## Volume per atom and maximum atomic spin moment of crystals of space group Cm

The table below collects the volume per atom and maximum atomic spin moment for 9 crystals of space group Cm, computed with PBEsol in the unnamed code.

```
crystal     volume per atom (Å³)  max. spin moment of an atom (μB)
CrNi10W                     10.8                             0.687
Zn3CuO4                     11.7                             0.529
FeCoNi4Pt3                  12.2                             2.875
Ti3CrAlN5                    8.9                             1.151
MnFeP2                      11.0                             0.604
CuSiO3                       9.7                             0.470
CrPdPt3                     14.3                             1.709
Ni2Pt7Ir                    14.1                             0.722
GaMo4Se4S4                  18.5                             0.143
```

As for volume per atom and maximum atomic spin moment, I can't see a clear link between them in these numbers.

Calculations like these do not tell us whether every one of these crystals can actually be made, and some exist only on paper.